Crystals that contain gold: densities of states near the Fermi level

Below are 9 crystals that contain gold. Their densities of states near the Fermi level come from calculations with LDA in GPAW. The relaxation of the structures was done beforehand, with PBEsol. The mean atomic mass is not a calculated result. It follows from the formula.

| crystal | mean atomic mass (u) | DOS within 0.2 eV of the Fermi level (states/eV per atom) |
|---|---|---|
| BaAlAuH6 (F-43m) | 40.81 | 0.1 |
| InAgAu (P6_3/mmc) | 139.89 | 0.2 |
| CuAu5Sn2 (Pmm2) | 160.73 | 0.3 |
| ZnAu5 (R32) | 175.04 | 0.3 |
| CuAuSb (Pmm2) | 127.43 | 0.4 |
| AuPdBi4Sb4 (C222) | 162.63 | 0.5 |
| MgAuF3 (cubic perovskite) | 55.65 | 0.7 |
| Fe2Co3Au3 (P4mm) | 109.92 | 0.8 |
| InCoAu (P6_3/mmc) | 123.57 | 0.9 |

For these crystals, the density of states near the Fermi level does not follow the mean atomic mass in any clear way. The highest density of states near the Fermi level belongs to InCoAu, with 0.9 states/eV per atom. The lowest density of states near the Fermi level belongs to BaAlAuH6, with 0.1 states/eV per atom.